The elastic constant C44, elastic constant C33 and formation energy shown in the table for 16 crystals of three elements are not measured but computed, using MACE-MPA-0 as implemented in MACE.

\begin{tabular}{lrrr}
\hline
crystal & C44 (GPa) & C33 (GPa) & formation energy (eV/atom) \\
\hline
TaAl2Cu (I-4m2) & 71.2 & 235 & -0.151 \\
Ni3Cu3Sn2 (R3m) & 19.8 & 240 & -0.044 \\
ZrCrN2 (P-3m1) & 79.0 & 496 & -0.782 \\
V3Zn8Pd (P4/mmm) & 86.1 & 162 & -0.056 \\
CoNiS2 (P-3m1) & 7.9 & 214 & -0.272 \\
Fe2PtRu (P4/mmm) & 113.3 & 254 & 0.060 \\
Co5Si3Ge2 (P4/mmm) & 19.5 & 212 & -0.276 \\
LuScO3 (P3m1) & 85.8 & 190 & -3.672 \\
SrPdO2 (P4/mmm) & 34.8 & 101 & -1.716 \\
EuZnTe2 (R-3m) & 4.2 & 80 & -0.857 \\
TiTaGe (P-62m) & 126.5 & 274 & -0.498 \\
InPt2Ir (P4/mmm) & 96.1 & 268 & -0.175 \\
Nb2FePt3 (R-3m) & 97.3 & 355 & -0.333 \\
CuPdIr4 (P4/mmm) & 83.6 & 213 & 0.751 \\
TaNb2C3 (P-3m1) & 222.4 & 554 & -0.580 \\
NiPb3P4 (I-42m) & 6.8 & 60 & 0.115 \\
\hline
\end{tabular}

No clear trend emerges when the formation energy is set against the elastic constant C33 for the crystals listed here. A mean formation energy of 0.185 eV/atom is found for the 3 crystals that contain copper, against −0.696 eV/atom for all the rest.